We calculated the Fermi velocities of 6 crystals that contain phosphorus with WC as implemented in Elk 10.4.9, and the values are collected in the table. Before the properties were calculated, each structure had been relaxed at the PBE level. The mean atomic mass was not calculated but followed directly from the formula of each crystal.

| crystal | structure | mean Fermi velocity (×10⁵ m/s) | mean atomic mass (u) |
|---|---|---|---|
| MoP | WC type | 6.01 | 63 |
| NbP | rock salt | 6.65 | 62 |
| In2SbP | R-3m | 7.89 | 96 |
| InP | WC type | 8.50 | 73 |
| Al2SbP | R-3m | 8.57 | 52 |
| Ga2SbP | R-3m | 9.17 | 73 |

- The Fermi velocity was highest for Ga2SbP (9.17 ×10⁵ m/s) and lowest for MoP (6.01 ×10⁵ m/s).
- The mean atomic mass and the Fermi velocity did not show any consistent trend with respect to each other in this set.
- Grouping the crystals showed that the 3 that contain antimony had an average Fermi velocity of 8.54 ×10⁵ m/s, while the remaining ones had an average of 7.05 ×10⁵ m/s.
- The series Al2SbP 8.57 ×10⁵ m/s, Ga2SbP 9.17 ×10⁵ m/s, In2SbP 7.89 ×10⁵ m/s differed only in one element, taken from successive rows of the same group, yet the Fermi velocity varied non-monotonically.